Below are 9 crystals of space group R-3m that contain nitrogen. Their volume per atom, minimum direct gap, effective electron mass and formation energy were calculated using PBEsol as implemented in SIESTA 5.4.2.

| crystal | volume per atom (Å³) | minimum direct gap (eV) | electron mass (mₑ) | formation energy (eV/atom) |
|---|---|---|---|---|
| Y6ScInN8 | 13.8 | 0.8 | 0.259 | -1.86 |
| YAlN2 | 11.4 | 2.0 | 0.302 | -1.62 |
| ScGaN2 | 10.4 | 2.9 | 0.484 | -1.31 |
| YGaN2 | 11.9 | 1.8 | 0.400 | -1.15 |
| YInN2 | 13.6 | 1.8 | 0.171 | -1.11 |
| Li4BrN | 13.8 | 1.8 | 0.398 | -1.00 |
| Li4IN | 15.6 | 1.9 | 0.375 | -0.87 |
| ZnSiN2 | 8.5 | 3.0 | 0.447 | -0.75 |
| MgGeN2 | 9.7 | 2.5 | 0.379 | -0.64 |

Of these crystals, Li4IN has the largest volume per atom, at 15.6 Å³, whilst ZnSiN2 has the smallest volume per atom, at 8.5 Å³. In most cases a crystal with a larger minimum direct gap has a smaller volume per atom. One exception is Li4IN, whose minimum direct gap of 1.9 eV is larger than the 1.8 eV of YGaN2, whilst its volume per atom, 15.6 Å³, is larger than 11.9 Å³. In YAlN2 11.4 Å³, YGaN2 11.9 Å³, YInN2 13.6 Å³, where one element moves down its group, the volume per atom goes up at every step.